### Computed change in volume per atom and distance to the site's neighbours for point defects in crystals that contain palladium

Using GPAW and PBEsol, we obtained the change in volume per atom and distance to the site's neighbours of 14 point defects in crystals that contain palladium, listed in the table that follows.

```
crystal      crystal structure                                           defect  change in volume (%)  mean distance to neighbours (Å)
Cu3Pd                     R-3m    25% Zn, −1% biaxial strain in the (111) plane                 −0.63                            2.557
GaCdPd10As2               Pmmm                                           10% Ag                  1.22                            2.621
PdBi                 NiAs type                                           25% Sb                 −2.17                            2.783
PdSeS                   Pca2_1                       Te-doped, cell of 24 atoms                  1.61                            2.516
PdPt                    P4/mmm  25% Pb, −0.5% biaxial strain in the (001) plane                  4.40                            2.793
ZrTiPd2Si4                  Pm                                           25% Ge                  2.75                            2.705
Li2CdPd                Heusler                       Ga-doped, cell of 32 atoms                  1.05                            2.704
LiPd2Sn                Heusler                       Fe-doped, cell of 32 atoms                 −0.65                            2.670
Pd6SiGe2                   P-6                                         16.7% Ga                  0.01                            2.457
Cs2PdF6                  Fm-3m                       Ag-doped, cell of 36 atoms                  0.40                            1.981
Pd3B                      Pnma                                            25% C                 −0.03                            2.127
Lu2InPd2                P4/mbm                                           25% Cu                 −1.23                            2.844
Pd2As                    P-62m                                         16.7% Ge                 −0.75                            2.611
TiNi2PdSi4                  Pm                                           25% Al                  1.40                            2.661
```

In this table, the change in volume per atom shows no clear dependence on the distance to the site's neighbours.